### Change in volume per atom and density of states near the Fermi level of point defects in crystals that contain ruthenium from calculation

For 9 point defects in crystals that contain ruthenium, we calculated the change in volume per atom and density of states near the Fermi level with HSE12s, using the unnamed code. The results are given below.

```
crystal,crystal structure,defect,change in volume (%),DOS within 0.4 eV of the Fermi level (states/eV per atom)
VRu,CsCl type,"Nb-doped, cell of 32 atoms",2.083,0.68
Ru,hcp,"Au-doped, cell of 36 atoms",0.787,0.61
AlRu,CsCl type,"Pb-doped, cell of 32 atoms",2.611,0.38
Mg3Sc2Ru,P4/mmm,"Cd-doped, cell of 54 atoms",-0.378,0.35
BaRuO3,R-3m,"Sb-doped, cell of 30 atoms",2.787,0.32
MnRu2Sb,Heusler,"Fe-doped, cell of 32 atoms",-0.452,0.27
RuSi,CsCl type,"Ag-doped, cell of 32 atoms",1.861,0.20
Ti4AlRu5,P4/mmm,25% Hf,3.826,0.19
NbAlRu2,Heusler,"Ge-doped, cell of 32 atoms",-0.224,0.17
```

The density of states near the Fermi level and the change in volume per atom show no clear relation in this set. Separating the 3 crystals that contain aluminium from the rest gives a mean density of states near the Fermi level of 0.25 states/eV per atom for this group and 0.41 states/eV per atom for the remainder. Of the crystals in the table, Nb-doped VRu has the highest density of states near the Fermi level (0.68 states/eV per atom) and Ge-doped NbAlRu2 the lowest density of states near the Fermi level (0.17 states/eV per atom).